Below are the ionisation energy, electron affinity and minimum direct gap of 8 sheets that contain germanium, all computed with r2SCAN using VASP. All crystal structures had been relaxed with another method, r2SCAN+rVV10, before these runs.

<table>
<tr><th>crystal</th><th>form</th><th>ionisation energy (eV)</th><th>electron affinity (eV)</th><th>minimum direct gap (eV)</th></tr>
<tr><td>TiGeO3</td><td>single layer</td><td>6.056</td><td>4.1</td><td>2.3</td></tr>
<tr><td>Sc2Ge2Se5</td><td>2 layers</td><td>5.929</td><td>4.9</td><td>1.0</td></tr>
<tr><td>GeSnS3</td><td>single layer</td><td>5.844</td><td>3.6</td><td>2.2</td></tr>
<tr><td>Ge2Bi2Se5</td><td>2 layers</td><td>5.469</td><td>4.7</td><td>0.7</td></tr>
<tr><td>GeBi2Te4</td><td>single layer</td><td>5.328</td><td>4.1</td><td>1.3</td></tr>
<tr><td>GeSnBi4Te8</td><td>2 layers</td><td>5.056</td><td>4.2</td><td>0.9</td></tr>
<tr><td>Ge2Sb2Se5</td><td>2 layers</td><td>5.010</td><td>4.6</td><td>0.4</td></tr>
<tr><td>GeSnSb4Te8</td><td>single layer</td><td>4.777</td><td>4.2</td><td>0.8</td></tr>
</table>

Of all entries, TiGeO3 has the largest minimum direct gap (2.3 eV) and Ge2Sb2Se5 the smallest minimum direct gap (0.4 eV). In most cases, a crystal with a higher ionisation energy also has a larger minimum direct gap.

Not all crystals follow this. Ge2Bi2Se5 has a higher ionisation energy than GeSnBi4Te8 (5.469 eV against 5.056 eV) but a smaller minimum direct gap (0.7 eV against 0.9 eV). Crystals that contain selenium (3 in the table) average 0.7 eV in minimum direct gap, the rest 1.5 eV.